# Volume per atom, density and band gap: crystals that contain phosphorus

We calculated the volume per atom, density and band gap of 9 crystals that contain phosphorus with rSCAN, using GPAW 26.7.0. The table collects the results. Mean atomic mass is given for reference. It is determined by the formula, not computed.

| crystal | structure | volume per atom (Å³) | density (g/cm³) | band gap (eV) | mean atomic mass (u) |
|---|---|---|---|---|---|
| AlP | wurtzite | 20.5 | 2.347 | 2.29 | 29.0 |
| Al2GaP3 | P3m1 | 20.5 | 2.924 | 1.89 | 36.1 |
| AlSbP2 | P3m1 | 26.5 | 3.300 | 0.00 | 52.7 |
| Al2AsP | P4/mmm | 17.1 | 3.881 | 0.00 | 40.0 |
| AlBSbP | P3m1 | 19.4 | 4.072 | 0.89 | 47.6 |
| AlInAsP | Pmm2 | 24.1 | 4.268 | 1.49 | 61.9 |
| Al2Ga2Sb2AsP | Pm | 25.2 | 4.464 | 0.19 | 67.9 |
| Ga3P2N | P3m1 | 17.5 | 4.519 | 0.00 | 47.5 |
| WP | WC type | 14.5 | 12.335 | 0.00 | 107.4 |

Crystals with a higher density mostly have a higher mean atomic mass too. Ga3P2N and AlSbP2 go against this. Ga3P2N has the higher density, 4.519 g/cm³ to 3.300 g/cm³, while its mean atomic mass of 47.5 u is lower than the 52.7 u of AlSbP2. Why is AlSbP2 less dense than Ga3P2N when its atoms are heavier? Density is mean atomic mass divided by volume per atom, and the volume per atom of AlSbP2 is 26.5 Å³, against 17.5 Å³ for Ga3P2N. That larger volume decides it. The density ranges from 2.347 g/cm³ for AlP up to 12.335 g/cm³ for WP.